### Crystals that contain selenium and their calculated effective hole mass and effective electron mass

For each of 6 crystals that contain selenium, the workflow calculated the effective hole mass and effective electron mass with PBEsol+D3(BJ), using SIESTA. The results are collected in the following table. A prior relaxation with PBE provided the crystal structures on which these calculations are based.

\begin{tabular}{lrr}
\hline
crystal & hole mass (mₑ) & electron mass (mₑ) \\
\hline
AlAgSeS (Cc) & 0.50 & 0.17 \\
Zn5CdSeS5 (P3m1) & 0.43 & 0.14 \\
Mg4ZnHg3Te6Se2 (Cm) & 0.22 & 0.08 \\
Mg4Zn3HgTe6Se2 (Cm) & 0.59 & 0.11 \\
Mg2ZnHgTe3Se (Aem2) & 0.24 & 0.10 \\
KInSe2 (I-42d) & 0.62 & 0.27 \\
\hline
\end{tabular}

Of the crystals in the table, KInSe2 has the largest effective electron mass, at 0.27 mₑ, and Mg4ZnHg3Te6Se2 the smallest effective electron mass, at 0.08 mₑ. In general, a larger effective electron mass goes along with a larger effective hole mass in these crystals, with some exceptions. Not every pair fits the tendency. The effective electron mass of AlAgSeS (0.17 mₑ) is larger than that of Mg4Zn3HgTe6Se2 (0.11 mₑ), but the effective hole mass of AlAgSeS, 0.50 mₑ, is smaller than the 0.59 mₑ found for Mg4Zn3HgTe6Se2.